The table below lists the density of states near the Fermi level and defect formation energy of 13 point defects in crystals that contain silicon, calculated with LDA in GPAW.

| crystal | crystal structure | defect | DOS within 0.4 eV of the Fermi level (states/eV per atom) | defect formation energy (eV) |
|---|---|---|---|---|
| Ti2NiRuSi2 | R-3m | Si-on-Ni antisite, cell of 24 atoms | 0.54 | 1.275 |
| MnCo2Si | Heusler | Si vacancy, cell of 31 atoms | 0.52 | 3.537 |
| HfTi2WSi8 | Pm | Si vacancy (site 3 of 8), cell of 23 atoms | 0.32 | 0.529 |
| NiSi2 | fluorite | Ni vacancy, cell of 23 atoms | 0.28 | 1.135 |
| CoNiSi4 | R-3m | Ni vacancy, cell of 23 atoms | 0.26 | 2.942 |
| W2MoSi5Ge | Fmm2 | Ge-on-W antisite, cell of 27 atoms | 0.25 | 4.905 |
| Co3NiSi8 | Cmmm | H interstitial, cell of 25 atoms | 0.21 | 0.693 |
| Si2GeC | R3m | Ge-on-C antisite (site 1 of 2), cell of 32 atoms | 0.21 | 0.627 |
| Si7Ge6C | Cm | Ge vacancy (site 2 of 6), cell of 27 atoms | 0.20 | 2.386 |
| WSi2 | I4/mmm | W vacancy, cell of 26 atoms | 0.16 | 2.115 |
| Si3Ge4Sn | P3m1 | Sn interstitial, cell of 33 atoms | 0.15 | 1.712 |
| Si2GeSn | P3m1 | H interstitial, cell of 33 atoms | 0.14 | 0.702 |
| Si3GeSnC3 | P3m1 | Ge-on-Si antisite (site 3 of 3), cell of 32 atoms | 0.13 | 0.888 |

The density of states near the Fermi level did not follow the defect formation energy in any clear way here. Of the crystals in the table, the Ge-on-W antisite in W2MoSi5Ge had the highest defect formation energy (4.905 eV) and the Si vacancy in HfTi2WSi8 the lowest defect formation energy (0.529 eV).